## Minimum direct gap and electron affinity of films that contain selenium

For 10 films that contain selenium, the minimum direct gap and electron affinity were calculated with RPBE using SIESTA 5.4.2, and the results are collected in the table below. The crystal structures had been relaxed with PBE before these calculations were carried out.

```
crystal               crystal structure    film  minimum direct gap (eV)  electron affinity (eV)
GaCuSe2(110)                      I-42d   8.0 Å                      1.2                     3.9
GaCuTeSe(010)                        Cc   8.3 Å                      1.2                     3.6
AlCuSe2(110)                      I-42d  10.0 Å                      1.5                     3.9
Cd2HgSeS2(11-20)                   P3m1   6.4 Å                      1.6                     3.8
Mg2Cd2TeSe3(11-20)                 P3m1  11.0 Å                      2.0                     3.7
Mg3Cd3Te2SeS3(10-10)               P31m  13.0 Å                      2.0                     3.7
Cd5Se4S(11-20)                      R3m   4.3 Å                      2.2                     3.5
CaSe(001)                     rock salt   8.9 Å                      2.5                     2.0
MgCdSe2(10-10)                   P6_3mc   3.7 Å                      2.5                     3.2
Zn5Se2S3(11-20)                     R3m   3.9 Å                      3.4                     2.7
```

Of the crystals in the table, 3 contain copper. Their mean electron affinity is 3.8 eV, whereas that of the rest is 3.2 eV. The electron affinity and the minimum direct gap broadly move in opposite directions. A crystal with a larger electron affinity will usually have a smaller minimum direct gap, though not always. Cd2HgSeS2(11-20) and GaCuTeSe(010) go against this tendency. The electron affinity is larger for Cd2HgSeS2(11-20) (3.8 eV) than for GaCuTeSe(010) (3.6 eV), whereas the minimum direct gap of Cd2HgSeS2(11-20), 1.6 eV, is larger than that of GaCuTeSe(010), 1.2 eV.